Computed distance to the site's neighbours and maximum gap near the Fermi level of point defects in crystals that contain bismuth

Here you will find calculated values of the distance to the site's neighbours and maximum gap near the Fermi level for 14 point defects in crystals that contain bismuth. The calculations were done with PBEsol in GPAW.

| crystal | crystal structure | defect | mean distance to neighbours (Å) | max. gap near the Fermi level (eV) |
|---|---|---|---|---|
| InBi2SbTe6 | – | Zr-doped, sheet, cell of 20 atoms | 2.90 | 0.216 |
| SnBiSbSe4 | – | Ge-doped, sheet, cell of 28 atoms | 2.82 | 0.245 |
| NaBiTe2 | R3m | 25% Mg | 2.79 | 0.349 |
| Ge2Bi2Se5 | – | 20% Br, sheet | 3.02 | 0.472 |
| BiSb3Te6 | – | I-doped, sheet, cell of 20 atoms | 3.24 | 0.507 |
| GeBiSbTe4 | – | B-doped, sheet, cell of 28 atoms | 2.19 | 0.611 |
| Bi2Te3 | – | 16.7% Br, sheet | 3.05 | 0.624 |
| Bi2S2O | – | 12.5% P, sheet | 2.57 | 0.626 |
| SnBi2Te4 | – | 25% I, sheet | 3.40 | 0.666 |
| ZnBi2Se4 | – | 25% As, sheet | 2.63 | 0.761 |
| BiSbTe3 | – | Hg-doped, sheet, cell of 20 atoms | 3.33 | 0.777 |
| Bi2S3 | – | 4.76% P, sheet | 2.70 | 0.803 |
| ScBi2SbTe6 | – | Pb-doped, sheet, cell of 20 atoms | 3.18 | 0.846 |
| Cs2AgBiF6 | Fm-3m | Pb-doped, cell of 40 atoms | 2.41 | 2.456 |

Knowing the distance to the site's neighbours of a crystal in this set does not tell you much about its maximum gap near the Fermi level. Pb-doped Cs2AgBiF6 has the largest maximum gap near the Fermi level in this set, 2.456 eV, while Zr-doped InBi2SbTe6 has the smallest, 0.216 eV.